For each of 17 sheets that contain sulfur, the table lists the layer spacing and mean nearest-neighbour distance. These are computed values, obtained with PBE+D3(BJ) as implemented in GPAW 26.7.0.

```json
[
  {"crystal": "Pd3P2S8", "form": "3 layers", "layer spacing (Å)": 7.3083, "mean nearest-neighbour distance (Å)": 2.1179},
  {"crystal": "Al2CuS4", "form": "parallel, S over Cu", "layer spacing (Å)": 11.8795, "mean nearest-neighbour distance (Å)": 2.2631},
  {"crystal": "LuVS6", "form": "2 layers", "layer spacing (Å)": 9.0305, "mean nearest-neighbour distance (Å)": 2.2761},
  {"crystal": "As2S3", "form": "2 layers", "layer spacing (Å)": 4.8259, "mean nearest-neighbour distance (Å)": 2.2876},
  {"crystal": "VS2", "form": "parallel, S over V", "layer spacing (Å)": 5.7946, "mean nearest-neighbour distance (Å)": 2.3490},
  {"crystal": "NbAsS4", "form": "2 layers", "layer spacing (Å)": 5.9018, "mean nearest-neighbour distance (Å)": 2.3934},
  {"crystal": "TiS2", "form": "turned 180°, S over Ti", "layer spacing (Å)": 5.7264, "mean nearest-neighbour distance (Å)": 2.4141},
  {"crystal": "ZrPbS2F2", "form": "2 layers", "layer spacing (Å)": 7.8488, "mean nearest-neighbour distance (Å)": 2.4272},
  {"crystal": "GeSeS", "form": "turned 180°, Se over S", "layer spacing (Å)": 6.6016, "mean nearest-neighbour distance (Å)": 2.4762},
  {"crystal": "HfTiSe2S2", "form": "2 layers", "layer spacing (Å)": 5.8586, "mean nearest-neighbour distance (Å)": 2.4969},
  {"crystal": "TaSeS", "form": "parallel, Se over a hollow", "layer spacing (Å)": 6.1214, "mean nearest-neighbour distance (Å)": 2.5117},
  {"crystal": "NbTeS", "form": "2 layers", "layer spacing (Å)": 6.3744, "mean nearest-neighbour distance (Å)": 2.5730},
  {"crystal": "SnS2", "form": "turned 180°, S over a deeper S", "layer spacing (Å)": 5.8564, "mean nearest-neighbour distance (Å)": 2.5802},
  {"crystal": "In2SeS", "form": "turned 180°, Se over a hollow", "layer spacing (Å)": 8.1517, "mean nearest-neighbour distance (Å)": 2.5936},
  {"crystal": "Hf2TeSeS2", "form": "2 layers", "layer spacing (Å)": 6.1765, "mean nearest-neighbour distance (Å)": 2.6159},
  {"crystal": "SbAsTe2S", "form": "3 layers", "layer spacing (Å)": 9.5143, "mean nearest-neighbour distance (Å)": 2.8251},
  {"crystal": "Sb2TeSeS", "form": "3 layers", "layer spacing (Å)": 9.4952, "mean nearest-neighbour distance (Å)": 2.8529}
]
```

The largest layer spacing in the table belongs to Al2CuS4, at 11.8795 Å. The smallest belongs to As2S3, at 4.8259 Å. For this set of crystals, the layer spacing and the mean nearest-neighbour distance appear to vary independently of each other.